The volumes per atom listed here for 9 crystals that contain gallium are calculated values. We obtained them with PET-MAD-S 1.6+D3(BJ) in UPET 0.3.1. The mean atomic mass is included for reference. It follows from the formula and involves no calculation of the crystal.

| crystal | structure | volume per atom (Å³) | mean atomic mass (u) |
|---|---|---|---|
| YGaSb2 | P3m1 | 34.710 | 101 |
| GaIn3Te2S2 | P3m1 | 29.390 | 92 |
| Ga2Tl2TeSe3 | P3m1 | 28.538 | 114 |
| Ga3SbP2 | I-4m2 | 22.504 | 65 |
| Ga2HgS4 | Aem2 | 22.326 | 67 |
| GaAlP2 | R3m | 20.097 | 40 |
| AlGa2BP4 | Cm | 17.693 | 38 |
| YAlGaN3 | Cm | 12.687 | 38 |
| Al3GaB2N6 | P1 | 8.728 | 21 |

YGaSb2 has the largest volume per atom in the table, at 34.710 Å³. The smallest volume per atom belongs to Al3GaB2N6, at 8.728 Å³. Across the table, a higher mean atomic mass tends to go with a larger volume per atom. Compare Ga2Tl2TeSe3 with YGaSb2. Although Ga2Tl2TeSe3 has the higher mean atomic mass (114 u, against 101 u), its volume per atom of 28.538 Å³ is smaller than the 34.710 Å³ of YGaSb2.